**Comparison of crystals of space group Pmmm that contain gallium by calculated density of states near the Fermi level, lattice parameter b and lattice parameter a**

For 8 crystals of space group Pmmm that contain gallium, the density of states near the Fermi level, lattice parameter b and lattice parameter a were calculated with PBE using GPAW 26.7.0, and the results are given in the table.

```
crystal   DOS within 0.2 eV of the Fermi level (states/eV per atom)   b (Å)   a (Å)
Al3GaAu2                                                       0.39  4.0404  3.6647
HfCrGa4                                                        0.40  4.2050  2.9671
BaMgGa4                                                        0.45  4.5572  4.4613
HfTiGa4                                                        0.48  4.0840  2.9326
BaSrGa4                                                        0.49  4.9957  4.4275
BaCaGa4                                                        0.50  4.8487  4.3910
HfVGa4                                                         0.51  4.0610  2.8578
Ti2AlGa                                                        0.84  4.0299  2.8247
```

Values of the lattice parameter b range from 4.0299 Å for Ti2AlGa to 4.9957 Å for BaSrGa4. A broad positive relation between lattice parameter a and lattice parameter b is seen: the crystals with a larger lattice parameter a mostly show a larger lattice parameter b.

One deviation is seen for Al3GaAu2 compared with HfTiGa4: the lattice parameter a is larger for Al3GaAu2 (3.6647 Å) than for HfTiGa4 (2.9326 Å), whereas the lattice parameter b of Al3GaAu2 (4.0404 Å) is smaller than that of HfTiGa4 (4.0840 Å). When the table is divided into the 3 crystals that contain barium and the others, mean lattice parameters b of 4.8005 Å and 4.0841 Å are found, respectively.